# Computed net spin moment per atom and Fermi velocity of crystals of four elements

This table gives the net spin moment per atom and Fermi velocity of 11 crystals of four elements. The values come from WC calculations run in SIESTA. The structures used here come from an earlier relaxation with PBE. The mean atomic mass is not a result of the calculations. It follows from the formula.

| crystal | net moment per atom (μB) | mean Fermi velocity (×10⁵ m/s) | mean atomic mass (u) |
|---|---|---|---|
| ZnFeNiSn (P4mm) | 0.6 | 2.90 | 74.7 |
| FeCoNiPd (Pmmm) | 1.4 | 3.29 | 70.0 |
| MnZnTeSe (P3m1) | 1.2 | 3.37 | 81.7 |
| MnNiTeSe (P3m1) | 0.8 | 3.90 | 80.1 |
| MnAlNiPd (P4mm) | 1.1 | 5.07 | 61.8 |
| FeCoNiRe (Pmmm) | 0.3 | 2.29 | 89.9 |
| MnCdTeSe (P3m1) | 1.2 | 2.96 | 93.5 |
| FeCoNiPb (F-43m) | 1.1 | 2.03 | 95.2 |
| FeCoCuPb (F-43m) | 1.0 | 4.29 | 96.4 |
| FeNiPdPt (Pmmm) | 1.2 | 3.12 | 104.0 |
| FeCoAgPb (F-43m) | 1.1 | 2.81 | 107.5 |

FeCoNiPd has the largest net spin moment per atom, with 1.4 μB. FeCoNiRe has the smallest, with 0.3 μB. The net spin moment per atom and the Fermi velocity show no clear relation in this table. The mean net spin moment per atom is 1.2 μB for the 3 crystals that contain palladium. It is 0.9 μB for the remaining crystals.